# Data set on point defects in crystals that contain manganese, with maximum atomic spin moment and density of states near the Fermi level

For 12 point defects in crystals that contain manganese, maximum atomic spin moment and density of states near the Fermi level were calculated with r2SCAN in VASP and are given in the table. Before these calculations, the structures had been relaxed with PBEsol.

| crystal | crystal structure | defect | max. spin moment of an atom (μB) | DOS within 0.4 eV of the Fermi level (states/eV per atom) |
|---|---|---|---|---|
| MnAlIn | Fmmm | 25% Ge | 2.58 | 0.50 |
| MnGaCo2 | Heusler | Mn vacancy, cell of 31 atoms | 3.10 | 0.77 |
| SrMn2As2 | P-3m1 | P-doped, cell of 30 atoms | 3.17 | 0.70 |
| La2Mn3Ir3Ge4 | P2/m | 25% In | 3.47 | 0.53 |
| MnFeCo3Ni3 | P-4m2 | 16.7% Cu | 3.47 | 0.69 |
| MnZn | CsCl type | Mn-on-Zn antisite, cell of 32 atoms | 3.56 | 0.54 |
| MnCrSb2 | Pnnm | 25% V | 3.58 | 0.41 |
| MnFeNi6 | P4/mmm | 16.7% Li, −2% biaxial strain in the (001) plane | 3.69 | 0.52 |
| LiMnAs | P4/nmm | Mn-on-As antisite, cell of 24 atoms | 3.92 | 0.26 |
| Li2MgMnPd4 | R-3m | 25% In | 3.99 | 0.37 |
| MnCu2SnS4 | I-42m | 25% Pd | 4.09 | 0.25 |
| MnCuSb | I-4m2 | Sn-doped, cell of 24 atoms | 4.13 | 0.22 |

Of the crystals listed, Sn-doped MnCuSb had the largest maximum atomic spin moment, 4.13 μB, and MnAlIn with 25% Ge the smallest maximum atomic spin moment, 2.58 μB. Where the maximum atomic spin moment was larger, the density of states near the Fermi level was mostly lower. MnFeCo3Ni3 with 16.7% Cu and MnAlIn with 25% Ge did not fit the tendency. MnFeCo3Ni3 with 16.7% Cu had the larger maximum atomic spin moment, 3.47 μB against 2.58 μB, and still the higher density of states near the Fermi level, 0.69 states/eV per atom against 0.50 states/eV per atom.